The density, volume per atom and maximum atomic spin moment of crystals of the CsCl type that contain cobalt

The table below lists the calculated density, volume per atom and maximum atomic spin moment of 6 crystals of the CsCl type that contain cobalt. All values were obtained with LDA in SIESTA 5.4.2.

| crystal | density (g/cm³) | volume per atom (Å³) | max. spin moment of an atom (μB) |
|---|---|---|---|
| CoW | 15.9 | 12.68 | 0.7 |
| TaCo | 14.8 | 13.44 | 0.3 |
| CoPb | 13.3 | 16.55 | 0.8 |
| ZnCo | 9.5 | 10.92 | 0.5 |
| FeCo | 9.0 | 10.63 | 2.6 |
| CoSi | 7.1 | 10.19 | 0.2 |

The largest volume per atom in the table belongs to CoPb (16.55 Å³), the smallest to CoSi (10.19 Å³). As a rule, though not without exceptions, the volume per atom rises with the density.

The trend fails for CoW against CoPb: CoW leads in density (15.9 g/cm³ against 13.3 g/cm³), but its volume per atom is smaller (12.68 Å³ against 16.55 Å³). The relation between these quantities is straightforward: density is the mean atomic mass over the volume per atom. For mass in u and volume in Å³, the conversion to g/cm³ requires a factor of 1.6605.